Maximum atomic spin moment and maximum atomic orbital moment for a set of crystals of space group Fm-3m: calculated values

The table below lists the maximum atomic spin moment and maximum atomic orbital moment of 10 crystals of space group Fm-3m, calculated with PBEsol+SOC in VASP 6.6.1. Prior to these calculations, all structures were relaxed with r2SCAN. The mean atomic mass requires no calculation of the crystal, as it is fixed by the chemical formula.

<table>
<tr><th>crystal</th><th>max. spin moment of an atom (μB)</th><th>max. orbital moment of an atom (μB)</th><th>mean atomic mass (u)</th></tr>
<tr><td>HfTiBr6</td><td>1.435</td><td>0.08</td><td>88</td></tr>
<tr><td>CoPt7</td><td>2.044</td><td>0.05</td><td>178</td></tr>
<tr><td>Ni7W</td><td>0.269</td><td>0.03</td><td>74</td></tr>
<tr><td>In2Co6CN</td><td>0.777</td><td>0.04</td><td>61</td></tr>
<tr><td>Co7Pt</td><td>1.774</td><td>0.08</td><td>76</td></tr>
<tr><td>Ba2TaFeO6</td><td>3.966</td><td>0.03</td><td>61</td></tr>
<tr><td>Fe7Co</td><td>2.584</td><td>0.11</td><td>56</td></tr>
<tr><td>HfTiCl6</td><td>1.411</td><td>0.07</td><td>55</td></tr>
<tr><td>MnNi6Sn</td><td>3.320</td><td>0.02</td><td>66</td></tr>
<tr><td>HfTiF6</td><td>1.565</td><td>0.08</td><td>43</td></tr>
</table>

For the crystals listed, the mean atomic mass gives no reliable indication of the maximum atomic orbital moment. With a mean atomic mass of 56 u, Fe7Co is close to HfTiCl6 (55 u). Their maximum atomic orbital moments, however, are clearly different: 0.11 μB for Fe7Co and 0.07 μB for HfTiCl6.

Descending one group of the periodic table gives the series HfTiF6 0.08 μB, HfTiCl6 0.07 μB, HfTiBr6 0.08 μB, along which the maximum atomic orbital moment does not vary monotonically. For the 3 crystals that contain titanium, the maximum atomic orbital moment averages 0.08 μB. The corresponding figure for the other crystals is 0.05 μB.